Table of mean nearest-neighbour distance, minimum direct gap and layer spacing for sheets that contain iodine

Here are 8 sheets that contain iodine with their mean nearest-neighbour distance, minimum direct gap and layer spacing. The values come from PBE+D3(BJ) calculations run in Quantum ESPRESSO 7.5.

```
crystal                          form  mean nearest-neighbour distance (Å)  minimum direct gap (eV)  layer spacing (Å)
PbI2            turned 180°, I over I                                 3.24                    2.668              7.905
LaI3                         2 layers                                 3.17                    3.109              6.952
BiTeI                        2 layers                                 3.12                    1.403              6.873
MgI2                         3 layers                                 2.91                    3.891              6.838
HgI2                         3 layers                                 2.84                    1.284              6.206
LaIO                         2 layers                                 2.75                    3.343              9.074
CuI      turned 180°, I over a hollow                                 2.59                    1.828              7.098
Be2PI                        2 layers                                 2.17                    1.578              6.591
```

I don't see any clear relation between mean nearest-neighbour distance and layer spacing in this table. PbI2 has the largest mean nearest-neighbour distance in the table at 3.24 Å, and Be2PI the smallest at 2.17 Å.